# Calculated values of Debye temperature, volume per atom and longitudinal speed of sound for crystals of space group P-3m1 that contain oxygen

The Debye temperature, volume per atom and longitudinal speed of sound of 10 crystals of space group P-3m1 that contain oxygen are listed in the table below. All values were calculated with CHGNet 0.3.0 in the chgnet package.

| crystal | elastic Debye temperature (K) | volume per atom (Å³) | longitudinal speed of sound (km/s) |
|---|---|---|---|
| Sr2MnPbO6 | 202.46 | 15.3 | 3.467 |
| La2O3 | 216.51 | 16.7 | 4.602 |
| CsScMo2O8 | 220.15 | 21.2 | 3.141 |
| Cs3ScV2O8 | 244.99 | 18.8 | 3.783 |
| Gd2O3 | 312.82 | 14.5 | 4.993 |
| CsK2ScV2O8 | 334.29 | 17.0 | 4.687 |
| Li2SnO2 | 407.24 | 11.5 | 5.247 |
| Mg2NbO3 | 426.19 | 10.1 | 6.969 |
| MnNi2O3 | 431.95 | 10.1 | 5.190 |
| W2MoO9 | 531.88 | 14.4 | 7.255 |

For the remaining crystals the mean volume per atom is 13.2 Å³, whereas for the 3 crystals that contain caesium it is 19.0 Å³. Crystals with a higher longitudinal speed of sound tend to have a smaller volume per atom. The tendency does not hold for W2MoO9 and MnNi2O3. With a longitudinal speed of sound of 7.255 km/s, W2MoO9 exceeds MnNi2O3 (5.190 km/s), but its volume per atom, 14.4 Å³, is larger than that of MnNi2O3, 10.1 Å³. CsK2ScV2O8 and Sr2MnPbO6 likewise run counter to the trend, since for CsK2ScV2O8 a higher longitudinal speed of sound (4.687 km/s versus 3.467 km/s) is accompanied by a larger volume per atom (17.0 Å³ versus 15.3 Å³).